### Crystals of space group P2/m: lattice parameter b and minimum direct gap

Below are 10 crystals of space group P2/m with their lattice parameter b and minimum direct gap, all calculated with LDA using CP2K.

| crystal | b (Å) | minimum direct gap (eV) |
|---|---|---|
| Si3Ge | 3.8462 | 0.56 |
| AlGaCu2O4 | 2.8805 | 1.49 |
| Sc2AlGa3N6 | 3.0274 | 1.49 |
| ScAlCu2O4 | 2.9897 | 2.04 |
| GeSnS4 | 3.5058 | 0.86 |
| InCuBr4 | 3.8255 | 0.22 |
| Y4AsClO4 | 3.7674 | 1.22 |
| Si5Ge | 3.8354 | 0.63 |
| Y2AlInN4 | 3.3032 | 1.48 |
| AlInCu2O4 | 3.0331 | 1.16 |

The largest minimum direct gap belongs to ScAlCu2O4, at 2.04 eV, and the smallest minimum direct gap to InCuBr4, at 0.22 eV. As a tendency, the lattice parameter b is smaller where the minimum direct gap is larger. Compare Si3Ge and InCuBr4: Si3Ge has the larger minimum direct gap (0.56 eV, 0.22 eV), but the larger lattice parameter b (3.8462 Å, 3.8255 Å). Split the table: 5 crystals contain aluminium, with a mean minimum direct gap of 1.53 eV. The others average 0.70 eV.